**Computed values: electron affinity, ionisation energy and band gap of films with (100) faces**

Here are 13 films with (100) faces. For each one the table gives the electron affinity, ionisation energy and band gap. These are calculated values, from HSE06@PBE runs in GPAW 26.7.0. The geometries come from an earlier relaxation with PBE.

| crystal | crystal structure | film | electron affinity (eV) | ionisation energy (eV) | band gap (eV) |
|---|---|---|---|---|---|
| Na4ZrCO6(100) | C2 | 4.7 Å | 1.482 | 5.409 | 3.926 |
| SiGeO4(100) | Cmmm | 6.1 Å | 4.673 | 9.584 | 4.912 |
| In3AsP2(100) | I-4m2 | 8.5 Å | 3.862 | 5.452 | 1.589 |
| GeO2(100) | rutile | 4.5 Å | 5.835 | 9.973 | 4.139 |
| CaH2(100) | Pnma | 8.9 Å | 1.688 | 6.036 | 4.348 |
| CdSO4(100) | Pmn2_1 | 6.6 Å | 4.325 | 8.949 | 4.623 |
| SiO2(100) | rutile | 12.7 Å | 3.406 | 9.954 | 6.548 |
| Si2CN4(100) | Aea2 | 11.1 Å | 2.325 | 7.452 | 5.128 |
| MgH2(100) | rutile | 6.8 Å | 2.382 | 6.704 | 4.322 |
| LiAg3Cl4(100) | C2/m | 19.1 Å | 4.142 | 7.157 | 3.015 |
| CsNa2BO3(100) | Pmmn | 5.9 Å | 0.932 | 4.107 | 3.175 |
| Al6Sb2AsP3(100) | C2 | 18.4 Å | 4.201 | 5.566 | 1.365 |
| Al4GaP5(100) | I-4 | 8.7 Å | 4.666 | 5.978 | 1.312 |

On the whole, a crystal with a higher ionisation energy also has a larger band gap. This is a tendency, not a law. GeO2(100) is an exception. Its ionisation energy is higher than that of Si2CN4(100) (9.973 eV against 7.452 eV). Yet its band gap is smaller: 4.139 eV against 5.128 eV. CaH2(100) has an ionisation energy of 6.036 eV, and Al4GaP5(100) one of 5.978 eV. That is nearly the same. Yet the band gap is 4.348 eV for CaH2(100) and 1.312 eV for Al4GaP5(100).